### Computed electron affinity and minimum direct gap of films with (100) faces

Listed below are the electron affinity and minimum direct gap of 11 films with (100) faces. The values were calculated with GPAW 26.7.0 at the PBEsol level.

```
crystal	crystal structure	film	electron affinity (eV)	minimum direct gap (eV)
In2O3(100)	C2/m	11.6 Å	5.69	0.742
GeSn(100)	Pmna	8.6 Å, H-capped	3.89	0.777
SiSn(100)	Pmma	4.2 Å, H-capped	3.86	0.286
GeTe(100)	–	12 Å, Ge at the surface	3.80	0.502
Ca3H2I4(100)	I4/mmm	4.5 Å	3.70	2.537
SiGeSn(100)	Ima2	8.2 Å, H-capped	3.61	0.865
MgGeN2(100)	Pna2_1	8.2 Å	3.52	1.458
Si5C(100)	I-4m2	3.6 Å, H-capped	3.48	0.825
K2PtH4(100)	I4/mmm	14.2 Å	2.53	2.533
SiO2(100)	P4_12_12	7.5 Å	2.47	5.505
SrHBr(100)	P4/nmm	8.4 Å	1.53	3.704
```

A larger electron affinity is generally accompanied by a smaller minimum direct gap, although the trend is not strict. One counterexample is found in Ca3H2I4(100), whose electron affinity is larger than that of Si5C(100) (3.70 eV against 3.48 eV) while its minimum direct gap is larger (2.537 eV against 0.825 eV).

In2O3(100) and SiSn(100) do not follow the tendency either. With 5.69 eV against 3.86 eV, the electron affinity of In2O3(100) is larger, but its minimum direct gap is larger (0.742 eV against 0.286 eV). The largest electron affinity is found for In2O3(100) (5.69 eV), the smallest for SrHBr(100) (1.53 eV). The 3 crystals that contain hydrogen show a mean electron affinity of 2.59 eV, compared with 3.79 eV for the remaining ones.